### Crystals that contain nitrogen: maximum zone-centre phonon frequency without LO shift, minimum optical phonon frequency and density

Listed below are maximum zone-centre phonon frequency without LO shift, minimum optical phonon frequency and density of 11 crystals that contain nitrogen. All values were calculated with PBEsol using VASP.

```
crystal,structure,"max. phonon at Γ, no LO shift (cm⁻¹)",min. optical phonon at Γ (cm⁻¹),density (g/cm³)
Al2BN3,I-4m2,973.3,261,3.3
ScAlN2,P-3m1,747.8,125,4.3
Al4Sb3N,P-43m,481.8,59,4.4
KLaBrN,R3m,369.4,71,4.6
Al2InSbN2,I-4m2,647.2,79,5.2
ScInN2,R3m,586.6,106,5.3
Zn3BN3,P4/mmm,1716.2,82,5.7
LaScInN3,I4mm,566.1,83,6.6
Sn3N4,I-43d,698.4,72,6.7
GaInSbN,P4/mmm,261.6,-343,7.3
Zr2Hf2CN3,P3m1,693.2,94,10.4
```

The highest maximum zone-centre phonon frequency without LO shift is that of Zn3BN3, at 1716.2 cm⁻¹, and the lowest is that of GaInSbN, at 261.6 cm⁻¹. Minimum optical phonon frequency and maximum zone-centre phonon frequency without LO shift tend to rise together in this table. An exception is ScInN2. Its minimum optical phonon frequency, 106 cm⁻¹, is higher than that of Zn3BN3, 82 cm⁻¹, but its maximum zone-centre phonon frequency without LO shift, 586.6 cm⁻¹, is lower than the 1716.2 cm⁻¹ of Zn3BN3. LaScInN3 and Sn3N4 are also an exception: LaScInN3 has the higher minimum optical phonon frequency (83 cm⁻¹ against 72 cm⁻¹), yet its maximum zone-centre phonon frequency without LO shift is lower (566.1 cm⁻¹ against 698.4 cm⁻¹). With minimum optical phonon frequency 82 cm⁻¹ for Zn3BN3 and 83 cm⁻¹ for LaScInN3, the two are close, yet their maximum zone-centre phonon frequencies without LO shift differ clearly: 1716.2 cm⁻¹ against 566.1 cm⁻¹. A negative frequency in the table stands for an imaginary mode, which means the structure is unstable as given.